### Crystals of space group P2_1 that contain nitrogen compared by lattice parameter a and lattice parameter b

Calculations with LDA, run in CP2K, supplied the lattice parameter a and lattice parameter b of the 6 crystals of space group P2_1 that contain nitrogen collected in the table below.

| crystal | a (Å) | b (Å) |
|---|---|---|
| ZnTeH4N2 | 4.067 | 6.7382 |
| Zn2SiGeN4 | 5.289 | 5.0609 |
| SiGeN2O | 5.303 | 4.9288 |
| Mg2SiGeN4 | 5.347 | 5.0511 |
| AlGaInN3 | 5.623 | 5.2497 |
| ScGaInN3 | 5.869 | 5.3381 |

In this set of crystals, the lattice parameter b does not appear to depend in any clear way on the lattice parameter a. ZnTeH4N2 has the smallest lattice parameter a in the table (4.067 Å), and ScGaInN3 the largest (5.869 Å).